Table of band gaps for crystals of space group P2/m

Using mBJ as implemented in VASP 6.6.1, the band gaps of 12 crystals of space group P2/m were calculated. The results are shown below. The crystal structures had been relaxed with r2SCAN before these calculations. The mean atomic mass is not a result of the calculations but follows directly from the formula.

```
crystal     band gap (eV)  mean atomic mass (u)
Sc3AlN4              1.22                    27
YSc4InN6             1.50                    39
Y3Sc2GaN6            1.35                    43
Ca4SnPbO8            3.16                    44
Mg2ZnCd3O6           2.04                    46
Y6ScGaN8             1.29                    48
Y6ScInN8             1.43                    50
YScIn2N4             2.71                    52
Mg2ZnCd3S6           1.61                    54
LuScIn2N4            2.66                    63
Cd8SeS7              1.30                    75
MnGaTe2I             0.33                   101
```

Of all entries, MnGaTe2I has the smallest band gap at 0.33 eV, and Ca4SnPbO8 the largest at 3.16 eV. No clear connection between the mean atomic mass and the band gap can be seen among these crystals. For the 3 crystals in the table that contain gallium, the mean band gap comes to 0.99 eV. The remaining crystals have a mean of 1.96 eV.